## Computed shear modulus, elastic constant C44 and elastic constant C12 for crystals of three elements

Here we look at 8 crystals of three elements. For each one, the shear modulus, elastic constant C44 and elastic constant C12 were computed with RPBE, using VASP 6.6.1, and the results are collected in the table.

| crystal | structure | shear modulus (GPa) | C44 (GPa) | C12 (GPa) |
|---|---|---|---|---|
| Ti4C3N | Pm-3m | 186.0 | 182 | 120 |
| Nb4C3N | Pm-3m | 179.6 | 146 | 127 |
| Ga3BAs4 | P-43m | 48.1 | 58 | 43 |
| Al3As2P | I-4m2 | 42.0 | 53 | 25 |
| Ga3AlAs4 | P-43m | 39.3 | 49 | 39 |
| Sc2TeO2 | I4/mmm | 37.4 | 15 | 53 |
| NaLaO2 | I4_1/amd | 33.7 | 37 | 82 |
| Zn2TeSe | P3m1 | 22.5 | 19 | 30 |

A crystal with a higher shear modulus will, more often than not, also have a higher elastic constant C44. The trend breaks for Sc2TeO2 and NaLaO2: Sc2TeO2 has a higher shear modulus (37.4 GPa, against 33.7 GPa for NaLaO2), but the elastic constant C44 of Sc2TeO2 is lower, at 15 GPa against 37 GPa. Of all the crystals listed, Ti4C3N has the highest shear modulus and Zn2TeSe the lowest shear modulus, with 186.0 GPa and 22.5 GPa.